## A table of volume per atom and density for crystals that contain nitrogen

In this example, VASP 6.6.1 and LDA were used to calculate the volume per atom and density for 16 crystals that contain nitrogen, and the results are collected in the table below. Strictly speaking, the mean atomic mass is not a result of these calculations but a value that follows from the formula.

| crystal | structure | volume per atom (Å³) | mean atomic mass (u) | density (g/cm³) |
|---|---|---|---|---|
| Al3Ga5Sb4AsN3 | P3m1 | 20.12 | 64.60 | 5.332 |
| Al4P3N | Amm2 | 17.22 | 26.86 | 2.589 |
| HfNbCN | P-6m2 | 13.10 | 74.35 | 9.422 |
| Ti4V2CN | P-3m1 | 12.32 | 39.92 | 5.381 |
| KNO3 | Pmmn | 12.21 | 20.22 | 2.750 |
| NbCuN2 | R-3m | 11.94 | 46.12 | 6.415 |
| TiRu2WN2 | P4mm | 11.52 | 76.98 | 11.098 |
| Ta2NbN3 | Ima2 | 11.09 | 82.80 | 12.402 |
| Ta2WCN2 | Amm2 | 11.08 | 97.63 | 14.625 |
| SiGe5N8 | I-4 | 10.79 | 35.95 | 5.530 |
| KNaH4N2 | Pm | 10.74 | 11.77 | 1.820 |
| MgTiN2 | P3m1 | 10.55 | 25.05 | 3.941 |
| Mn6GaAgN2 | Fm-3m | 10.25 | 53.52 | 8.672 |
| ZrCr2MoN4 | P3m1 | 9.21 | 43.40 | 7.827 |
| CrMoN2 | P3m1 | 8.73 | 43.99 | 8.371 |
| TiVCrN3 | P3m1 | 8.47 | 32.14 | 6.302 |

- It is worth checking whether density and volume per atom are related. For these crystals, no clear link can be seen.
- Density is the mean atomic mass divided by the volume per atom. With the mass in u and the volume in Å³, multiplying by 1.6605 gives the density in g/cm³.
- A quick scan shows that the volume per atom ranges from 8.47 Å³ for TiVCrN3 up to 20.12 Å³ for Al3Ga5Sb4AsN3.